**Effective hole mass and band gap of crystals that contain selenium**

Values of effective hole mass and band gap are given for 8 crystals that contain selenium. All were obtained from optB86b-vdW calculations performed with VASP 6.6.1. Structural relaxation preceded these calculations and was performed with PBEsol.

| crystal | structure | hole mass (mₑ) | band gap (eV) |
|---|---|---|---|
| Zn2Cd2Te3Se | C2 | 0.159 | 0.784 |
| In4Se3S | Pm | 0.280 | 0.402 |
| Mg3Cd4Te6Se | Cm | 0.284 | 1.238 |
| Mg2Cd2Te3Se | C2 | 0.296 | 1.424 |
| In2SeS | Pmn2_1 | 0.307 | 0.622 |
| In4SeS3 | Pm | 0.329 | 0.697 |
| CdPbSeS | R3m | 0.474 | 0.541 |
| ZnHgSiSe2S2 | P-4 | 0.583 | 1.127 |

The largest and smallest values of the effective hole mass are those of ZnHgSiSe2S2 (0.583 mₑ) and Zn2Cd2Te3Se (0.159 mₑ). The values show no systematic dependence of the band gap on the effective hole mass.